# Surface energy and mean nearest-neighbour distance of films that contain gold

This table gives calculated values of the surface energy and mean nearest-neighbour distance for 10 films that contain gold. The calculations used PET-MAD-S 1.6 as implemented in UPET.

```
crystal	crystal structure	film	surface energy (J/m²)	mean nearest-neighbour distance (Å)
TlAuP2(11-20)	R3m	4.0 Å	0.4	2.383
CuAu2(0001)	P-3m1	20.1 Å	0.7	2.657
CuAu6(11-20)	R-3m	4.4 Å	1.2	2.728
AgAu(11-20)	WC type	5.7 Å	1.0	2.754
Mg5Au(10-10)	R32	6.2 Å	0.8	2.776
AuPtSn8(010)	C222	5.9 Å	0.3	2.777
AgAu2(11-20)	P-3m1	7.2 Å	1.1	2.812
LuAuSn(110)	half-Heusler	7.0 Å	1.4	2.821
LuZrAu4(100)	C2/m	4.4 Å	1.4	2.896
LuAu(110)	CsCl type	10.0 Å	1.3	2.927
```

Crystals with a larger mean nearest-neighbour distance tend to have a higher surface energy as well. The trend does not hold everywhere. Compared with CuAu6(11-20), AuPtSn8(010) has a larger mean nearest-neighbour distance (2.777 Å against 2.728 Å), but its surface energy is lower (0.3 J/m² against 1.2 J/m²). The largest mean nearest-neighbour distance in the table belongs to LuAu(110) (2.927 Å), the smallest to TlAuP2(11-20) (2.383 Å). For Mg5Au(10-10) the mean nearest-neighbour distance is 2.776 Å and for AuPtSn8(010) it is 2.777 Å, almost the same. Their surface energy, at 0.8 J/m² and 0.3 J/m², is clearly different.